**Crystals that contain nickel: formation energy, band gap on the k-point mesh and maximum atomic spin moment**

This brief covers 10 crystals that contain nickel. Their formation energy, band gap on the k-point mesh and maximum atomic spin moment were calculated with PBE+U, run in VASP 6.6.1. A gap below 0.1 eV counts as zero.

| crystal | formation energy (eV/atom) | gap on the k-point mesh (eV) | max. spin moment of an atom (μB) |
|---|---|---|---|
| MgNi2F8 (I422) | -2.278 | 1.5 | 1.1 |
| NiAg2P2O7 (C2/c) | -1.895 | 1.8 | 1.8 |
| LiNi2AgO4 (P6_3/mmc) | -1.070 | 0.0 | 1.5 |
| Cs4Fe3NiF12 (Im-3m) | -2.702 | 3.5 | 3.8 |
| BaAl2Ni2O7 (P-1) | -2.323 | 1.2 | 2.1 |
| Eu2Zn5Ni5 (Pmmm) | -0.249 | 0.0 | 6.7 |
| Ba5VNi2O10 (I4/mmm) | -2.276 | 0.0 | 1.5 |
| EuCoNiBi2 (P4/nmm) | -0.166 | 0.0 | 6.7 |
| V2FeNiO8 (C2/m) | -1.863 | 0.0 | 4.3 |
| Tl2NiF5 (Cmcm) | -2.046 | 0.0 | 1.8 |

On the whole, the formation energy falls as the band gap on the k-point mesh rises. Compare NiAg2P2O7 with BaAl2Ni2O7: the band gap on the k-point mesh is 1.8 eV against 1.2 eV, so larger for NiAg2P2O7, while the formation energy of NiAg2P2O7 is higher, -1.895 eV/atom against -2.323 eV/atom. The 3 crystals that contain fluorine have a mean formation energy of -2.342 eV/atom, against -1.406 eV/atom for the others. The highest formation energy belongs to EuCoNiBi2 and the lowest formation energy to Cs4Fe3NiF12.